Below are LDA values of formation energy and density for 7 crystals that contain silver, obtained with GPAW 26.7.0.

```
crystal    structure  formation energy (eV/atom)  density (g/cm³)
AgRh3     Cu3Au type                        0.29            12.38
Ag3Rh     Cu3Au type                        0.23            11.57
AgPd         WC type                       -0.04            11.85
SrAg2Ge2      I4/mmm                       -0.41             7.40
SrAg2Sn2      I4/mmm                       -0.41             7.52
Sc3Ag2Ir       P-3m1                       -0.57             8.58
YAgTe2         I-42d                       -0.66             5.50
```

Among these crystals, AgRh3 shows the highest formation energy and YAgTe2 the lowest, with 0.29 eV/atom and -0.66 eV/atom. Crystals with a higher density mostly have a higher formation energy as well. The trend does not hold for Sc3Ag2Ir and SrAg2Ge2: with a higher density (8.58 g/cm³ against 7.40 g/cm³), Sc3Ag2Ir has a lower formation energy (-0.57 eV/atom against -0.41 eV/atom).

LDA usually yields slightly smaller volumes than measured, hence slightly high densities.